**Calculated mean nearest-neighbour distance, density of states near the Fermi level and Fermi velocity for crystals of two elements**

Calculations with SCAN in VASP 6.6.1 were carried out for 16 crystals of two elements, and the resulting mean nearest-neighbour distance, density of states near the Fermi level and Fermi velocity are collected in the table.

```
crystal	mean nearest-neighbour distance (Å)	DOS within 0.2 eV of the Fermi level (states/eV per atom)	mean Fermi velocity (×10⁵ m/s)
NiSi2 (fluorite)	2.3283	0.28	6.740
TaC (rock salt)	2.2229	0.30	10.059
CoSi2 (fluorite)	2.2949	0.32	7.975
MgGa3 (Cu3Au type)	2.9063	0.32	13.686
SiGe (I-4m2)	2.5561	0.34	13.733
CaSi2 (I4/mmm)	2.4338	0.36	6.895
Hg3Sb (Pmmm)	3.1481	0.40	9.311
PdSn (NiAs type)	2.7309	0.45	8.481
WN (WC type)	2.1876	0.49	7.400
WMo2 (CdI2 type)	2.7201	0.50	8.177
MgW (Cmmm)	2.6799	0.52	5.353
TiH2 (fluorite)	1.8997	0.54	2.001
FeCo3 (Cmmm)	2.4824	0.55	4.354
AgMo (Cmmm)	2.6383	0.64	5.866
CuRh2 (I4/mmm)	2.6164	1.28	3.384
TiMo (CsCl type)	2.7274	1.70	4.339
```

Where a crystal has a higher density of states near the Fermi level than another, its Fermi velocity is in most cases lower. A counterexample is given by Hg3Sb and NiSi2. Although Hg3Sb has the higher density of states near the Fermi level (0.40 states/eV per atom against 0.28 states/eV per atom), a higher Fermi velocity is obtained for it (9.311 ×10⁵ m/s against 6.740 ×10⁵ m/s).